We calculated the lattice parameter a, minimum direct gap and formation energy of 16 crystals of space group P3m1 with AM05 in Quantum ESPRESSO. The results are collected in the table.

| crystal | a (Å) | minimum direct gap (eV) | formation energy (eV/atom) |
|---|---|---|---|
| Ca2BiI | 4.75 | 1.59 | −1.132 |
| MgBeHg2Te4 | 4.45 | 0.24 | −0.282 |
| Ca2PI | 4.32 | 2.18 | −1.367 |
| Mg2Hg2SeS3 | 4.16 | 0.49 | −0.689 |
| MgHgS2 | 4.11 | 0.73 | −0.723 |
| Zn2Hg2SeS3 | 4.02 | 0.18 | −0.393 |
| Al4As3P | 3.98 | 1.70 | −0.419 |
| MgZnS2 | 3.90 | 2.42 | −1.022 |
| LaYO3 | 3.79 | 4.44 | −3.416 |
| La2LuYO6 | 3.76 | 3.57 | −3.405 |
| La2YScO6 | 3.75 | 3.36 | −3.325 |
| LaLuO3 | 3.73 | 4.56 | −3.437 |
| La2YAlO6 | 3.72 | 3.00 | −2.987 |
| LaScO3 | 3.69 | 3.78 | −3.304 |
| ZnBeS2 | 3.60 | 3.18 | −0.830 |
| LuYO3 | 3.58 | 4.52 | −3.552 |

LaLuO3 shows the largest minimum direct gap in the table, 4.56 eV, while Zn2Hg2SeS3 shows the smallest, 0.18 eV. Crystals with a higher formation energy mostly have a smaller minimum direct gap. The tendency fails for ZnBeS2 and Ca2PI. Although ZnBeS2 has the higher formation energy, −0.830 eV/atom against −1.367 eV/atom, its minimum direct gap of 3.18 eV is larger than the 2.18 eV of Ca2PI.